The table below lists the minimum optical phonon frequency, formation energy, maximum zone-centre phonon frequency without LO shift and volume per atom of 15 crystals of four elements, all calculated with MACE-MPA-0 in MACE.

| crystal | structure | min. optical phonon at Γ (cm⁻¹) | formation energy (eV/atom) | max. phonon at Γ, no LO shift (cm⁻¹) | volume per atom (Å³) |
|---|---|---|---|---|---|
| GaAuPd2Sn | P3m1 | 44.15 | -0.35 | 188.50 | 19.1 |
| KLiNb2O6 | R32 | -221.98 | -2.54 | 864.64 | 12.5 |
| YSc2GaN4 | I4/mmm | -135.03 | -1.31 | 504.57 | 11.9 |
| Mg2CuCl2O2 | I4/mmm | -125.85 | -1.54 | 760.33 | 15.5 |
| TiTaNi2Si4 | P2/m | 101.80 | -0.44 | 381.80 | 13.6 |
| BaHf2SnO6 | Pmm2 | 10.67 | -3.10 | 688.78 | 14.8 |
| Hg4Te2SeS | P2/m | -99.60 | -0.02 | 134.19 | 26.4 |
| LiHf2BiO6 | P4/mmm | -251.02 | -2.69 | 791.76 | 13.8 |
| K3TaNb2O9 | Amm2 | -81.11 | -2.67 | 845.66 | 13.5 |
| CoNi2Cu4Pt | P4/mmm | 99.28 | 0.04 | 236.33 | 12.1 |
| MgZnPbN2 | P2/c | -129.83 | 0.02 | 498.60 | 14.8 |
| Sc2GaInS6 | R3 | 74.72 | -1.16 | 318.61 | 20.9 |
| Sc2ZnGeO6 | P4/mmm | -291.85 | -2.00 | 807.50 | 10.8 |
| YAlSi2O7 | C2 | 110.55 | -3.19 | 949.99 | 11.3 |
| K2GaInS4 | I-4 | 52.51 | -0.97 | 325.89 | 28.4 |

The formation energy ranges from -3.19 eV/atom for YAlSi2O7 up to 0.04 eV/atom for CoNi2Cu4Pt. As a rule, crystals with a higher formation energy have a lower maximum zone-centre phonon frequency without LO shift, though there are exceptions. Compared with BaHf2SnO6, KLiNb2O6 has the higher formation energy (-2.54 eV/atom against -3.10 eV/atom), yet its maximum zone-centre phonon frequency without LO shift of 864.64 cm⁻¹ is higher than the 688.78 cm⁻¹ of BaHf2SnO6. We see this again for MgZnPbN2 and Sc2GaInS6. Here MgZnPbN2 has the higher formation energy, 0.02 eV/atom compared with -1.16 eV/atom for Sc2GaInS6. Even so, its maximum zone-centre phonon frequency without LO shift is higher, at 498.60 cm⁻¹ as opposed to 318.61 cm⁻¹. If we pick out the 7 crystals that contain oxygen, their average formation energy is -2.53 eV/atom. For the others, it is -0.52 eV/atom.

In the table of phonon frequencies, a negative value stands for an imaginary frequency. An imaginary frequency tells us that the structure is not stable in this form. Whether every one of these crystals can be made is not something these calculations reveal, and some exist only on paper.